# Calculated formation energy, band gap, density and volume per atom of crystals of space group Cm

The table below lists the formation energy, band gap, density and volume per atom of 15 crystals of space group Cm, calculated with rev-vdW-DF2 in VASP 6.6.1.

| crystal | formation energy (eV/atom) | band gap (eV) | density (g/cm³) | volume per atom (Å³) |
|---|---|---|---|---|
| Al3B3AsN5 | -0.6136 | 0.000 | 2.85 | 12.5 |
| InB4As2N3 | -0.1316 | 0.000 | 4.19 | 13.9 |
| MnBeAsCl | -0.3952 | 0.000 | 4.04 | 17.9 |
| NbWS4 | -1.0890 | 0.000 | 6.09 | 18.4 |
| In3Au5O4 | -0.2340 | 0.000 | 9.93 | 19.4 |
| NbMoSe4 | -0.7719 | 0.000 | 6.70 | 20.9 |
| Pt8Te3Se5 | -0.2838 | 0.000 | 11.50 | 21.1 |
| Si2Ge2Se7S | -0.2499 | 0.000 | 4.94 | 22.0 |
| NbMoSn2Se3S5 | -0.5768 | 0.000 | 4.95 | 23.0 |
| Cd2Si2As3Br3 | -0.3045 | 0.000 | 5.18 | 23.9 |
| Al3InSe4 | -0.6688 | 1.118 | 4.06 | 26.2 |
| PtWTe4 | -0.0785 | 0.000 | 9.40 | 26.2 |
| AlInSe2 | -0.6276 | 1.060 | 4.56 | 27.3 |
| Ga2InTeSe2 | -0.4347 | 0.249 | 5.24 | 28.5 |
| Ge2Sb4Te7Se | -0.1219 | 0.255 | 6.24 | 30.5 |

At 30.5 Å³, the volume per atom of Ge2Sb4Te7Se is the largest in the set. At the other end, Al3B3AsN5 has a volume per atom of 12.5 Å³. Sorting the table by volume per atom shows the band gap generally increasing as well, with some exceptions. Compare Ga2InTeSe2 with Al3InSe4: the former has the larger volume per atom, at 28.5 Å³ against 26.2 Å³, but its band gap of 0.249 eV is smaller than the 1.118 eV of Al3InSe4. For the 4 entries that contain arsenic, the mean volume per atom comes to 17.1 Å³. For all other entries it is 24.0 Å³. Whether each of these crystals can be made is not something this type of calculation can establish, and some exist only on paper.